We calculated the gap between filled and empty levels and maximum atomic spin moment of 19 point defects in crystals that contain nitrogen with PBE in VASP, and the results are listed below. All calculations start from crystal structures relaxed with PBEsol.

| crystal | crystal structure | defect | gap between filled and empty levels (eV) | max. spin moment of an atom (μB) |
|---|---|---|---|---|
| Ca2IN | R-3m | I vacancy, cell of 27 atoms | 0.439 | 0.02 |
| Ca2HN | P-3m1 | H vacancy, cell of 35 atoms | 0.292 | 0.04 |
| Si3N4 | P6_3/m | S-doped, cell of 42 atoms | 0.198 | 0.04 |
| Si3Ge3N8 | R3 | N vacancy (next to 3 Si), cell of 27 atoms | 0.000 | 0.10 |
| ScIn3N4 | Pm-3m | Hg-doped, cell of 32 atoms | 0.000 | 0.10 |
| Ba3BiN | P6_3/mmc | 16.7% Al | 0.000 | 0.14 |
| Sc3InN4 | P4/mmm | Sc vacancy (site 2 of 2), cell of 31 atoms | 0.000 | 0.14 |
| ScAlN2 | P4/mmm | N interstitial, cell of 33 atoms | 0.000 | 0.18 |
| TaNbAl2N4O2 | P1 | Si-doped, cell of 30 atoms | 0.664 | 0.18 |
| ZnGeN2 | R3m | Si-doped, −0.8% biaxial strain in the (0001) plane, cell of 28 atoms | 0.000 | 0.20 |
| Y2ScAlN4 | R3m | C-doped, cell of 32 atoms | 0.000 | 0.26 |
| LaY2N3 | P-3m1 | C-doped, cell of 24 atoms | 0.000 | 0.26 |
| LaN3O6 | R3m | 16.7% C | 1.096 | 0.31 |
| TiPN3 | Amm2 | P vacancy, cell of 29 atoms | 0.096 | 0.35 |
| SiGeSnN4 | Pm | 12.5% C | 0.610 | 0.37 |
| SiGe5N8 | Pm | C-doped, cell of 28 atoms | 0.466 | 0.38 |
| ScAl3Ga2N6 | Cm | Ga vacancy (site 1 of 2), cell of 35 atoms | 0.214 | 0.43 |
| BN | – | B vacancy, sheet, cell of 31 atoms | 0.153 | 0.55 |
| Si2GeN4 | P2_1/m | Ge vacancy, cell of 27 atoms | 0.000 | 0.68 |

The maximum atomic spin moment ranges from 0.02 μB for the I vacancy in Ca2IN up to 0.68 μB for the Ge vacancy in Si2GeN4. For these crystals, the gap between filled and empty levels and the maximum atomic spin moment appear to vary independently of each other.